Change in volume per atom and distance to the site's neighbours of cadmium-doped crystals

The table holds the change in volume per atom and distance to the site's neighbours of 8 cadmium-doped crystals. All values are my own calculations with r2SCAN+rVV10, run in the unnamed code.

```
crystal  crystal structure                      defect  change in volume (%)  mean distance to neighbours (Å)
SrTiO3              I4/mcm  Cd-doped, cell of 40 atoms                  2.65                            2.120
Ta2O5                 C2/c  Cd-doped, cell of 28 atoms                  2.71                            2.233
Si                 diamond  Cd-doped, cell of 54 atoms                  0.84                            2.512
CuInS2               P-4m2  Cd-doped, cell of 32 atoms                 −0.06                            2.514
Ge                P6_3/mmc  Cd-doped, cell of 72 atoms                  0.55                            2.542
Fe                     fcc  Cd-doped, cell of 27 atoms                  2.12                            2.620
InCuSe2              I-42d  Cd-doped, cell of 32 atoms                 −0.34                            2.628
TiAg                P4/nmm  Cd-doped, cell of 32 atoms                  0.49                            2.924
```

The largest change in volume per atom here belongs to Cd-doped Ta2O5, at 2.71 %. At the other end is Cd-doped InCuSe2, with −0.34 %. On the whole, the change in volume per atom is smaller where the distance to the site's neighbours is larger.

Cd-doped Fe does not fit this: its distance to the site's neighbours is larger than that of Cd-doped CuInS2 (2.620 Å against 2.514 Å), yet its change in volume per atom is larger (2.12 % against −0.06 %). The distance to the site's neighbours hardly differs between Cd-doped Fe (2.620 Å) and Cd-doped InCuSe2 (2.628 Å), while the change in volume per atom does, 2.12 % against −0.34 %.